Density, mean nearest-neighbour distance and density of states near the Fermi level across a set of crystals that contain molybdenum

For 10 crystals that contain molybdenum I calculated the density, mean nearest-neighbour distance and density of states near the Fermi level with r2SCAN+SOC, using the unnamed plane-wave code. The results are in the table. The mean atomic mass did not need a calculation and simply followed from the chemical formula.

\begin{tabular}{lrrrrr}
\hline
crystal & structure & density (g/cm³) & mean nearest-neighbour distance (Å) & DOS within 0.2 eV of the Fermi level (states/eV per atom) & mean atomic mass (u) \\
\hline
PtMo & Pmma & 15.998 & 2.73 & 0.7 & 145.52 \\
NbMoSi4 & P4/mmm & 5.967 & 2.63 & 0.2 & 50.20 \\
VMo3N4 & P-3m1 & 8.483 & 2.13 & 0.4 & 49.35 \\
TaMo3N4 & P-3m1 & 10.712 & 2.17 & 0.3 & 65.60 \\
WMoSi4 & P4/mmm & 8.111 & 2.59 & 0.1 & 65.36 \\
CrMo3N4 & P-6m2 & 8.655 & 2.10 & 0.5 & 49.48 \\
TaMoN & P4/nmm & 13.063 & 2.19 & 0.3 & 96.97 \\
TaWMo4 & Cmmm & 12.946 & 2.74 & 0.4 & 124.77 \\
NbMo & Cmmm & 9.409 & 2.77 & 0.6 & 94.43 \\
TaMoCN & Pmm2 & 11.885 & 2.21 & 0.1 & 75.73 \\
\hline
\end{tabular}

- The smallest mean nearest-neighbour distance belonged to CrMo3N4 (2.10 Å) and the largest mean nearest-neighbour distance to NbMo (2.77 Å).
- There was a general tendency for a larger mean nearest-neighbour distance to go with a higher mean atomic mass.
- NbMoSi4 and TaMoN did not fit this. The mean nearest-neighbour distance of NbMoSi4 was larger (2.63 Å against 2.19 Å), but its mean atomic mass was lower, 50.20 u against 96.97 u.